## Computed band gaps across crystals of space group P-3m1

The following values of band gaps were calculated for 8 crystals of space group P-3m1 with HSEsol, using the unnamed plane-wave code. The geometries used here had been relaxed with PBE. Unlike the other columns, the mean atomic mass follows directly from the formula.

| crystal | mean atomic mass (u) | band gap (eV) |
|---|---|---|
| Hg2PbSe2S | 133.06 | 0.00 |
| Cd2PbSe2S | 103.67 | 0.77 |
| V2Tl4O7 | 79.34 | 3.41 |
| Mg2PbSe2S | 74.30 | 1.56 |
| Mg2SnSe3 | 67.37 | 1.13 |
| HfTiO4 | 48.39 | 5.02 |
| Sr3MgNb2O9 | 41.13 | 4.14 |
| Zr2TiO6 | 36.26 | 3.40 |

The largest band gap in the table belongs to HfTiO4, at 5.02 eV. The smallest band gap belongs to Hg2PbSe2S, at 0.00 eV. The band gap is mostly smaller where the mean atomic mass is higher, though not in every case. The tendency does not hold for V2Tl4O7 and Mg2SnSe3. Although V2Tl4O7 has the higher mean atomic mass, 79.34 u compared with 67.37 u, its band gap of 3.41 eV is larger than the 1.13 eV of Mg2SnSe3. The 4 crystals that contain selenium have a mean band gap of 0.86 eV, the others one of 3.99 eV.